Point defects in crystals that contain gallium and their computed maximum atomic spin moment and gap between filled and empty levels

The table lists maximum atomic spin moment and gap between filled and empty levels for 14 point defects in crystals that contain gallium. All values were calculated with mBJ in VASP 6.6.1. Structure relaxation was done separately, with PBEsol.

| crystal | crystal structure | defect | max. spin moment of an atom (μB) | gap between filled and empty levels (eV) |
|---|---|---|---|---|
| AlGa2N3 | Immm | Ti-doped, cell of 30 atoms | 0.84 | 1.0 |
| Al2GaInSe6 | P1 | 25% Ti | 0.81 | 1.0 |
| AlGa2InO6 | R3 | Pb-doped, cell of 40 atoms | 0.29 | 0.6 |
| GaF3 | R-3c | 16.7% S | 0.71 | 5.3 |
| ScAl2GaN4 | Pm | Cd-doped, cell of 32 atoms | 0.37 | 0.4 |
| AlGa2In2N5 | Imm2 | 10% C | 0.36 | 0.0 |
| Al2GaInO6 | Cm | Al vacancy (6-fold site), cell of 29 atoms | 0.76 | 1.9 |
| ScGa2InO6 | R3 | 25% Zn | 0.15 | 0.0 |
| Al3GaO6 | R3 | Zn-doped, cell of 40 atoms | 0.13 | 0.0 |
| Ga2CdO4 | spinel | 12.5% N | 0.53 | 1.3 |
| Y2AlGaO6 | R3 | Hf-doped, cell of 40 atoms | 0.37 | 2.1 |
| ScAlGa2N4 | P-42m | 25% C | 0.39 | 1.7 |
| AlGa2P2N | Imm2 | P interstitial, cell of 31 atoms | 0.29 | 0.9 |
| AlGaO3 | Cm | 25% Pb | 0.23 | 0.2 |

The maximum atomic spin moment ranges from 0.13 μB for Zn-doped Al3GaO6 to 0.84 μB for Ti-doped AlGa2N3. Sorting by the maximum atomic spin moment roughly sorts the crystals by the gap between filled and empty levels as well, in the same direction. The tendency does not hold for Ti-doped AlGa2N3 and Hf-doped Y2AlGaO6. Ti-doped AlGa2N3 has a larger maximum atomic spin moment (0.84 μB vs. 0.37 μB). Its gap between filled and empty levels is nonetheless smaller (1.0 eV vs. 2.1 eV).